The table lists the formation energy and volume per atom of 18 crystals that contain silicon, calculated with rev-vdW-DF2 in CP2K.

```
crystal         structure  formation energy (eV/atom)  volume per atom (Å³)
Si3C5                P3m1                       0.219                   9.4
SiGe4SnN8            C2/m                      -0.116                  10.7
TaSiC2               Pmm2                       0.448                  11.7
NbW2Si5Ge              Cm                      -0.225                  14.4
PtIrSi2            Pmn2_1                      -0.639                  14.8
Ti5Pt3Si8              Pm                      -0.549                  15.0
Hf2Si4Ge3C3          P3m1                       0.181                  16.3
Si3SnC2                Cm                       0.571                  16.3
RuWSi        half-Heusler                      -0.110                  16.4
Hf5Pt3Si8              Pm                      -0.631                  16.5
ZrHfSiGe               Pm                      -0.797                  18.0
Si3Ge2Pb3C4          P3m1                       0.759                  18.1
Si6GeSn3C2             Cm                       0.379                  19.4
Si6GeSn             P-42m                       0.094                  22.5
LaAlSi             I4_1md                      -0.703                  22.9
Si3Sn4C                Pm                       0.292                  23.0
Si2GeSn                Cm                       0.130                  24.7
SiSnTe             P4/nmm                       0.209                  26.5
```

- Knowing the formation energy of a crystal in this table says little about its volume per atom.
- Grouping the table shows a mean volume per atom of 20.4 Å³ among the 7 crystals that contain tin and of 15.8 Å³ among the remainder.
- Of the crystals in the table, SiSnTe has the largest volume per atom at 26.5 Å³, and Si3C5 has the smallest, at 9.4 Å³.